Runs in the unnamed plane-wave code with rVV10 gave the maximum zone-centre phonon frequency without LO shift and lattice parameter c of the 9 crystals of space group R-3 that contain chlorine listed in the table.

```
crystal   max. phonon at Γ, no LO shift (cm⁻¹)  c (Å)
Na2ReCl6                                   332  16.85
Ag2ReCl6                                   328  16.90
Li2ReCl6                                   335  17.11
CrCl3                                      351  17.17
Au2ReCl6                                   319  17.31
Cu2ReCl6                                   322  17.39
Cu2GeCl6                                   276  17.45
Cu2SnCl6                                   268  17.82
ZrCu2Cl6                                   308  17.88
```

In most cases, a crystal with a higher maximum zone-centre phonon frequency without LO shift showed a smaller lattice parameter c. CrCl3 and Na2ReCl6 were one exception. Although CrCl3 had the higher maximum zone-centre phonon frequency without LO shift (351 cm⁻¹, against 332 cm⁻¹ for Na2ReCl6), its lattice parameter c of 17.17 Å was larger than the 16.85 Å of Na2ReCl6.